Table of shear modulus, degree of spin polarisation near the Fermi level, bulk modulus and elastic constant C11 for crystals of two elements

This table holds calculated shear modulus, degree of spin polarisation near the Fermi level, bulk modulus and elastic constant C11 for 6 crystals of two elements. I ran the calculations in VASP at the AM05 level.

| crystal | shear modulus (GPa) | degree of spin polarisation (%) | bulk modulus (GPa) | C11 (GPa) |
|---|---|---|---|---|
| Co3Pt | 118 | 63.5 | 236.64 | 326.9 |
| MnPt3 | 111 | 29.6 | 255.31 | 359.9 |
| FeNi3 | 109 | 58.7 | 221.91 | 312.9 |
| MnNi3 | 108 | 12.6 | 201.31 | 287.8 |
| Ni3Pt | 105 | 63.7 | 236.90 | 321.7 |
| NiPt3 | 103 | 43.5 | 273.45 | 373.3 |

Knowing the bulk modulus of a crystal in this table tells little about its degree of spin polarisation near the Fermi level.